Crystals of space group P6_3mc: density and volume per atom

The entries in the table are the density and volume per atom of 6 crystals of space group P6_3mc, computed with PBE in the unnamed code. The mean atomic mass in the table is not a result of the calculations but follows directly from the chemical formula.

```
crystal,density (g/cm³),volume per atom (Å³),mean atomic mass (u)
Pb,9.9,34.8,207
W2Se,13.4,18.5,149
CdHg2S3,6.3,26.7,102
TaN,12.3,13.2,97
ZnCd2Se3,5.3,27.6,88
ZnCd2S3,4.5,24.0,64
```

The highest density in the table belongs to W2Se (13.4 g/cm³), the lowest to ZnCd2S3 (4.5 g/cm³). The density and the mean atomic mass go roughly hand in hand: a higher density usually comes with a higher mean atomic mass. W2Se and Pb go against this trend. W2Se has the higher density of the two (13.4 g/cm³ against 9.9 g/cm³), yet its mean atomic mass, 149 u, is lower than that of Pb, 207 u. Why is Pb less dense than W2Se when its atoms are heavier? The volume per atom of Pb is 34.8 Å³, against 18.5 Å³ for W2Se. Because density equals the mean atomic mass divided by the volume per atom, the extra room taken by each atom of Pb accounts for its lower density.